The table below lists the density and shear modulus of 12 crystals that contain germanium. All values were calculated with MACE-MPA-0 in MACE.

| crystal | density (g/cm³) | shear modulus (GPa) |
|---|---|---|
| GeC (zinc blende) | 5.686 | 114.8 |
| MgCoGeO4 (Imma) | 4.824 | 64.0 |
| Zn3Ag3GeSn (Pm) | 8.118 | 7.2 |
| NiGe (NiAs type) | 7.632 | 36.8 |
| Ti3Co3SiGe2 (P-6) | 6.727 | 71.9 |
| SiGeSn2 (C2/m) | 5.059 | 21.3 |
| YMn6Si4Ge2 (P6/mmm) | 6.270 | 81.9 |
| Pd4Si3Ge (Pm) | 8.008 | 55.1 |
| GePb3C2 (C222_1) | 8.747 | 24.1 |
| GeSe4C (Cc) | 3.871 | 6.7 |
| PtIr3Si2Ge2 (Amm2) | 13.906 | 62.6 |
| HfNbSiGeO8 (I-4m2) | 6.106 | 82.7 |

The highest shear modulus in the table belongs to GeC (114.8 GPa), and the lowest to GeSe4C (6.7 GPa). There is no clear connection here between the density and the shear modulus. For Zn3Ag3GeSn the density is 8.118 g/cm³, and for Pd4Si3Ge it is 8.008 g/cm³, which is almost the same. The shear modulus, on the other hand, is 7.2 GPa for Zn3Ag3GeSn and 55.1 GPa for Pd4Si3Ge.